### Results for point defects in crystals that contain sulfur: outward shift of the neighbours, defect formation energy, maximum shift of a host atom and maximum gap near the Fermi level

Computed values of the outward shift of the neighbours, defect formation energy, maximum shift of a host atom and maximum gap near the Fermi level are given for 7 point defects in crystals that contain sulfur. We used rVV10 within the unnamed code.

<table>
<tr><th>crystal</th><th>crystal structure</th><th>defect</th><th>mean outward shift of neighbours (Å)</th><th>defect formation energy (eV)</th><th>max. shift of a host atom (Å)</th><th>max. gap near the Fermi level (eV)</th></tr>
<tr><td>Ge4TeSe2S</td><td>Pm</td><td>S-on-Se antisite (site 1 of 2), cell of 32 atoms</td><td>−0.09</td><td>−0.27</td><td>0.10</td><td>0.7</td></tr>
<tr><td>Ge7SnSe7S</td><td>Pm</td><td>Se vacancy (site 4 of 7), cell of 31 atoms</td><td>0.20</td><td>1.51</td><td>0.81</td><td>0.6</td></tr>
<tr><td>In2SiS3</td><td>P-1</td><td>S-on-In antisite (1-fold site), cell of 36 atoms</td><td>−1.07</td><td>1.56</td><td>1.49</td><td>1.0</td></tr>
<tr><td>CdSn5S6</td><td>Pm</td><td>S-on-Sn antisite (site 3 of 5), cell of 24 atoms</td><td>0.17</td><td>1.86</td><td>0.40</td><td>0.3</td></tr>
<tr><td>Ge4TeSeS2</td><td>Pm</td><td>S vacancy (site 1 of 2), cell of 31 atoms</td><td>−0.37</td><td>2.45</td><td>0.42</td><td>0.4</td></tr>
<tr><td>SiSnS4</td><td>P-4m2</td><td>Si-on-S antisite (next to 2 Si), cell of 24 atoms</td><td>−0.01</td><td>2.57</td><td>0.07</td><td>0.4</td></tr>
<tr><td>W2Mo2TeS7</td><td>P3m1</td><td>Mo vacancy (site 1 of 2), cell of 35 atoms</td><td>0.02</td><td>5.47</td><td>0.35</td><td>0.3</td></tr>
</table>

Crystals with a larger maximum gap near the Fermi level tend to have a lower defect formation energy. The trend is not strict. The Si-on-S antisite in SiSnS4 and the S-on-Sn antisite in CdSn5S6 run against this trend. The Si-on-S antisite in SiSnS4 has the larger maximum gap near the Fermi level (0.4 eV against 0.3 eV). Yet its defect formation energy is higher (2.57 eV against 1.86 eV). The Mo vacancy in W2Mo2TeS7 has the highest defect formation energy in the table, at 5.47 eV. The S-on-Se antisite in Ge4TeSe2S has the lowest, at −0.27 eV.

We consider neutral defects only. Their energies assume exchange of atoms with the pure elements.